# Results for point defects in crystals that contain gallium: distance to the site's neighbours, substitution energy, change in volume per atom and density of states near the Fermi level

For 6 point defects in crystals that contain gallium I computed the distance to the site's neighbours, substitution energy, change in volume per atom and density of states near the Fermi level with PBE in VASP. The table gives the results.

\begin{tabular}{lrrrrrr}
\hline
crystal & crystal structure & defect & mean distance to neighbours (Å) & substitution energy (eV) & change in volume (\%) & DOS within 0.4 eV of the Fermi level (states/eV per atom) \\
\hline
GaIn2SbAs2 & P3m1 & Te-doped, cell of 24 atoms & 2.9385 & 0.091 & 3.22 & 0.1 \\
AlGa & Aem2 & In-doped, cell of 32 atoms & 2.8641 & 0.350 & 1.41 & 0.2 \\
GaCo & CsCl type & Ru-doped, cell of 32 atoms & 2.5310 & 1.414 & 1.02 & 0.7 \\
Ga3Sb2As & P3m1 & Mg-doped, cell of 24 atoms & 2.7066 & 0.319 & 0.81 & 0.1 \\
Nb2GaC & P6\_3/mmc & B-doped, cell of 32 atoms & 2.2179 & 0.256 & 0.50 & 0.4 \\
Mn3Ga & Fm-3m & Fe-doped, cell of 32 atoms & 2.4708 & 0.041 & -0.29 & 1.2 \\
\hline
\end{tabular}

Most crystals with a higher density of states near the Fermi level have a smaller distance to the site's neighbours. In-doped AlGa and Mg-doped Ga3Sb2As go against this. In-doped AlGa has the higher density of states near the Fermi level of the two (0.2 states/eV per atom against 0.1 states/eV per atom), but its distance to the site's neighbours of 2.8641 Å is larger than the 2.7066 Å of Mg-doped Ga3Sb2As. The pure elements serve as the reference for exchanged atoms, and all defects are neutral.